# Crystals that contain hafnium and their calculated densities of states near the Fermi level

The densities of states near the Fermi level of the 11 crystals that contain hafnium in the following table are calculated values, obtained with WC as implemented in ABINIT 10.8.3. The geometries were taken from an earlier relaxation with PBE. The mean atomic mass listed in the table is not a result of the calculations but follows directly from the chemical formula.

```
crystal	mean atomic mass (u)	DOS within 0.2 eV of the Fermi level (states/eV per atom)
ZrHf (CsCl type)	134.9	1.84
ZrHf (R-3m)	134.9	1.54
ZrHf (WC type)	134.9	0.93
HfTi2WSi4 (Pm)	71.3	0.55
HfTa2WSi4 (Pm)	104.6	0.48
Hf2SnC (P6_3/mmc)	121.9	0.38
HfWN2 (P-6m2)	97.6	0.30
ZrHfN2 (Pmmn)	74.4	0.27
Hf2CN (P4/mmm)	95.7	0.22
Zr2HfC3 (I4/mmm)	66.2	0.14
ZrHf4C5 (I4/mmm)	86.5	0.14
```

- In general, a higher density of states near the Fermi level goes along with a higher mean atomic mass in this set.
- This is not without exceptions. HfTi2WSi4, whose density of states near the Fermi level of 0.55 states/eV per atom is higher than that of HfWN2 (0.30 states/eV per atom), has a mean atomic mass of 71.3 u, which is lower than the 97.6 u of HfWN2.
- Among the 4 crystals that contain carbon, the density of states near the Fermi level averages 0.22 states/eV per atom, whereas the others give a mean of 0.84 states/eV per atom.